**Surface energy and minimum direct gap of films with (100) faces**

This entry records surface energy and minimum direct gap for 15 films with (100) faces. None of the values are measured: each comes from a PBEsol calculation in GPAW.

```json
[
  {"crystal": "Mg3H2Cl4(100)", "crystal structure": "I4/mmm", "film": "7.3 Å", "surface energy (J/m²)": 0.14, "minimum direct gap (eV)": 4.4},
  {"crystal": "K5Br2Cl3(100)", "crystal structure": "Immm", "film": "6.7 Å", "surface energy (J/m²)": 0.27, "minimum direct gap (eV)": 4.0},
  {"crystal": "Si2CN4(100)", "crystal structure": "Aea2", "film": "11.0 Å", "surface energy (J/m²)": 1.30, "minimum direct gap (eV)": 3.8},
  {"crystal": "SrZrO3(100)", "crystal structure": "Pnma", "film": "11.6 Å", "surface energy (J/m²)": 1.25, "minimum direct gap (eV)": 3.6},
  {"crystal": "BaSrO4(100)", "crystal structure": "Pmn2_1", "film": "5.1 Å", "surface energy (J/m²)": 0.44, "minimum direct gap (eV)": 2.5},
  {"crystal": "Al5AsP4(100)", "crystal structure": "Imm2", "film": "3.9 Å", "surface energy (J/m²)": 0.78, "minimum direct gap (eV)": 2.2},
  {"crystal": "ZnSiN2(100)", "crystal structure": "Pna2_1", "film": "10.5 Å", "surface energy (J/m²)": 2.08, "minimum direct gap (eV)": 2.1},
  {"crystal": "Ba2ZrS4(100)", "crystal structure": "I4/mmm", "film": "4.9 Å", "surface energy (J/m²)": 0.40, "minimum direct gap (eV)": 1.8},
  {"crystal": "TiGeO4(100)", "crystal structure": "Cmmm", "film": "12.8 Å", "surface energy (J/m²)": 0.68, "minimum direct gap (eV)": 1.6},
  {"crystal": "MgGeN2(100)", "crystal structure": "Pna2_1", "film": "13.7 Å", "surface energy (J/m²)": 1.80, "minimum direct gap (eV)": 1.5},
  {"crystal": "AgAuS(100)", "crystal structure": "Cmcm", "film": "8.9 Å", "surface energy (J/m²)": 0.13, "minimum direct gap (eV)": 1.1},
  {"crystal": "In3As2P(100)", "crystal structure": "Imm2", "film": "8.5 Å", "surface energy (J/m²)": 0.58, "minimum direct gap (eV)": 1.0},
  {"crystal": "SrCdSbF(100)", "crystal structure": "P4/nmm", "film": "8.9 Å", "surface energy (J/m²)": 0.57, "minimum direct gap (eV)": 0.6},
  {"crystal": "GaIn2Sb3(100)", "crystal structure": "I-4m2", "film": "9.0 Å", "surface energy (J/m²)": 0.48, "minimum direct gap (eV)": 0.5},
  {"crystal": "Ga2SeS(100)", "crystal structure": "Pmn2_1", "film": "5.6 Å", "surface energy (J/m²)": 0.68, "minimum direct gap (eV)": 0.4}
]
```

The largest minimum direct gap in the table belongs to Mg3H2Cl4(100) (4.4 eV), and the smallest to Ga2SeS(100) (0.4 eV). As far as this table goes, knowing the minimum direct gap of a crystal tells one little about its surface energy. Splitting the table, the 3 crystals that contain sulfur average 1.1 eV in minimum direct gap, and the rest average 2.3 eV.